For 17 crystals of space group Amm2, the volume per atom and formation energy were calculated with PBE using VASP 6.6.1, and the table gives the results. No calculation enters the mean atomic mass, which the formula alone fixes.

| crystal | volume per atom (Å³) | mean atomic mass (u) | formation energy (eV/atom) |
|---|---|---|---|
| TaW | 17.07 | 182 | -0.06 |
| K5Mn2Tl11 | 35.17 | 142 | 0.02 |
| Sr2Zr2TeSe5 | 30.19 | 88 | -1.40 |
| Fe3NiPdPt | 13.12 | 88 | -0.10 |
| Hf3Nb5C7N | 11.63 | 69 | -0.87 |
| ScNbPb2O6 | 14.38 | 65 | -2.32 |
| Ta3NbO10 | 17.71 | 57 | -2.78 |
| TiCoNi2 | 11.64 | 56 | -0.39 |
| CaTi2PbTeO5 | 17.62 | 55 | -2.33 |
| ZrHf2GeO8 | 11.23 | 54 | -2.91 |
| Ca2AgSi | 25.47 | 54 | -0.34 |
| CaTi2PbSeO5 | 15.96 | 50 | -2.42 |
| CaTi2PbSO5 | 15.15 | 46 | -2.47 |
| Tb2Mg16Mn7 | 21.23 | 44 | 0.26 |
| NbGeO3 | 13.55 | 43 | -1.83 |
| CoNiC2 | 8.07 | 35 | 0.59 |
| NaNbO3 | 12.75 | 33 | -2.53 |

At 0.59 eV/atom, the formation energy of CoNiC2 is the highest in the set, and at -2.91 eV/atom, that of ZrHf2GeO8 is the lowest. Across the table, the mean atomic mass says little about the formation energy. TiCoNi2 and CaTi2PbTeO5 have nearly the same mean atomic mass, 56 u and 55 u, but clearly different formation energies: -0.39 eV/atom and -2.33 eV/atom. Of the crystals listed, 8 contain oxygen. Their mean formation energy is -2.45 eV/atom, while that of the others is -0.25 eV/atom. The formation energy increases step by step along CaTi2PbSO5 -2.47 eV/atom, CaTi2PbSeO5 -2.42 eV/atom, CaTi2PbTeO5 -2.33 eV/atom, where only one element changes down a group.